# Worked example on crystals of two elements: minimum direct gap and minimum optical phonon frequency

For this exercise, the minimum direct gap and minimum optical phonon frequency of 13 crystals of two elements were calculated with HSE06, using the unnamed plane-wave code, and collected in the table below. The mean atomic mass needed no calculation of the kind described above, since it followed from the formula alone.

| crystal | structure | minimum direct gap (eV) | mean atomic mass (u) | min. optical phonon at Γ (cm⁻¹) |
|---|---|---|---|---|
| Sc2Se3 | Pnma | 0.92 | 65 | 60 |
| NbO2 | I4_1/a | 1.60 | 42 | 76 |
| WO3 | P4/ncc | 2.03 | 58 | −161 |
| Ga4C3 | R-3m | 2.13 | 45 | 102 |
| SnS2 | Fd-3m | 2.27 | 61 | 64 |
| SnSe2 | I-42d | 2.32 | 92 | 42 |
| Li3N | ReO3 type | 2.64 | 9 | 268 |
| Al4C3 | R-3m | 2.90 | 21 | 178 |
| CdO2 | Pa-3 | 3.09 | 48 | 88 |
| ZnO2 | Pa-3 | 4.63 | 32 | 135 |
| Sc2O3 | C2/m | 5.76 | 28 | 102 |
| Si3N4 | P6_3/m | 6.02 | 20 | 183 |
| MgO2 | Pa-3 | 6.69 | 19 | 229 |

The table showed a tendency for the minimum optical phonon frequency to be lower in crystals whose mean atomic mass was higher. One exception was Sc2Se3. Its mean atomic mass of 65 u was higher than the 58 u of WO3, but its minimum optical phonon frequency of 60 cm⁻¹ was higher than the −161 cm⁻¹ of WO3. In this set, the minimum optical phonon frequency ranged from −161 cm⁻¹ for WO3 to 268 cm⁻¹ for Li3N.

The negative entries in the table were imaginary frequencies written as negative numbers. They showed that the structure was not stable in this form.